We collect here the maximum atomic spin moment and density of states near the Fermi level of 6 oxygen vacancies in crystals that contain oxygen. Each value was computed with HSE06 using the unnamed plane-wave code. All calculations start from structures that had been relaxed with r2SCAN.

| crystal | crystal structure | defect | max. spin moment of an atom (μB) | DOS within 0.4 eV of the Fermi level (states/eV per atom) |
|---|---|---|---|---|
| Sr2AlMoO6 | Fm-3m | O vacancy, cell of 39 atoms | 1.31 | 0.024 |
| Mn2ZnO6 | P-31m | O vacancy, cell of 26 atoms | 2.65 | 0.122 |
| Ba3FeBi2O9 | P-3m1 | O vacancy (next to 1 Fe), cell of 29 atoms | 3.98 | 0.026 |
| RuBi6O12 | R-3 | O vacancy (next to 2 Bi), cell of 37 atoms | 1.81 | 0.000 |
| ScMnAsO | P4/nmm | O vacancy, cell of 31 atoms | 4.29 | 0.203 |
| CrAg2O2 | P-3m1 | O vacancy, cell of 34 atoms | 2.60 | 0.091 |

Across the table, the maximum atomic spin moment is largest for the O vacancy in ScMnAsO and smallest for the O vacancy in Sr2AlMoO6. The two values are 4.29 μB and 1.31 μB. Where the maximum atomic spin moment is larger, the density of states near the Fermi level is usually higher as well. A counterexample is found in the O vacancy in Ba3FeBi2O9 and the O vacancy in Mn2ZnO6. With 3.98 μB against 2.65 μB, the O vacancy in Ba3FeBi2O9 has the larger maximum atomic spin moment. With 0.026 states/eV per atom against 0.122 states/eV per atom, its density of states near the Fermi level is still lower than that of the O vacancy in Mn2ZnO6.